Here are 7 crystals that contain aluminium, each with its volume per atom, effective electron mass, effective hole mass and band gap. None of these numbers is measured. They come from PBEsol calculations that I ran in VASP 6.6.1.

\begin{tabular}{lrrrrr}
\hline
crystal & structure & volume per atom (Å³) & electron mass (mₑ) & hole mass (mₑ) & band gap (eV) \\
\hline
AlGa3P4 & R3m & 20.18 & 0.33 & 0.2 & 1.4 \\
Al5In2P7 & I-4m2 & 21.76 & 0.36 & 0.3 & 1.3 \\
AlB4As4N & R3m & 13.16 & 0.41 & 0.3 & 0.6 \\
YSc4Al4GaN10 & C2 & 10.24 & 0.43 & 0.5 & 0.9 \\
Al4SeS3 & Pm & 23.45 & 0.94 & 0.9 & 1.7 \\
YTaNbAlO8 & P2 & 11.40 & 3.23 & 1.9 & 3.4 \\
AlInAg2W4O16 & P2 & 11.95 & 2.91 & 4.0 & 1.9 \\
\hline
\end{tabular}

I see a general tendency for the effective hole mass to be larger when the band gap is larger. It is a tendency, not a law. The rule does not hold for AlGa3P4 compared with YSc4Al4GaN10. Its band gap is larger (1.4 eV versus 0.9 eV), but its effective hole mass is smaller (0.2 mₑ versus 0.5 mₑ).